The following table contains calculated minimum direct gaps for 10 crystals that contain arsenic. The calculations were done with AM05 in Quantum ESPRESSO. The crystal structures had been relaxed with PBEsol before these calculations. Note on the mean atomic mass: it follows from the formula and does not depend on the calculations.

```
crystal           mean atomic mass (u)  minimum direct gap (eV)
In3AsP2 (Cm)                      80.2                     0.23
GaInAsP (Cm)                      72.6                     0.35
Ga3SbAsP (Cm)                     72.8                     0.35
AlIn3As2P2 (Cm)                   72.9                     0.55
Mg3As2 (P-3m1)                    44.6                     0.88
LiInAsCl (R3m)                    58.0                     0.94
MgSiAs2 (I-42d)                   50.6                     1.15
Al4AsP3 (P-4m2)                   34.5                     1.41
CaMg2As2 (P-3m1)                  47.7                     1.59
Li3As (P6_3/mmc)                  23.9                     1.78
```

There is a general tendency for the minimum direct gap to be smaller when the mean atomic mass is higher. For MgSiAs2 and Mg3As2, the trend is reversed: MgSiAs2 has the higher mean atomic mass of the two (50.6 u and 44.6 u), but the minimum direct gap of MgSiAs2 (1.15 eV) is larger than that of Mg3As2 (0.88 eV).